**Fermi velocity and density of states near the Fermi level of crystals that contain gold**

Below are Fermi velocity and density of states near the Fermi level of 7 crystals that contain gold. They come from WC calculations run in FLEUR. These calculations start from structures already relaxed with r2SCAN. The mean atomic mass column is derived from the formula alone.

| crystal | structure | mean atomic mass (u) | mean Fermi velocity (×10⁵ m/s) | DOS within 0.2 eV of the Fermi level (states/eV per atom) |
|---|---|---|---|---|
| Li3Au | Fm-3m | 54 | 7.3 | 0.33 |
| Li2GaAu | F-43m | 70 | 10.3 | 0.30 |
| LiScAuSn | F-43m | 92 | 4.1 | 0.56 |
| ZnAuAs | half-Heusler | 112 | 7.5 | 0.27 |
| Au3Si | Fm-3m | 155 | 11.6 | 0.18 |
| Au3Ge | Fm-3m | 166 | 11.2 | 0.20 |
| TaAu3 | P4/mmm | 193 | 6.5 | 0.54 |

- For the density of states near the Fermi level, Au3Si marks the low end of the table and LiScAuSn the high end.
- The density of states near the Fermi level and the Fermi velocity tend to move in opposite directions.
- The tendency does not hold for Li2GaAu and ZnAuAs. Li2GaAu has a higher density of states near the Fermi level (0.30 states/eV per atom vs. 0.27 states/eV per atom). Its Fermi velocity is nonetheless higher (10.3 ×10⁵ m/s vs. 7.5 ×10⁵ m/s).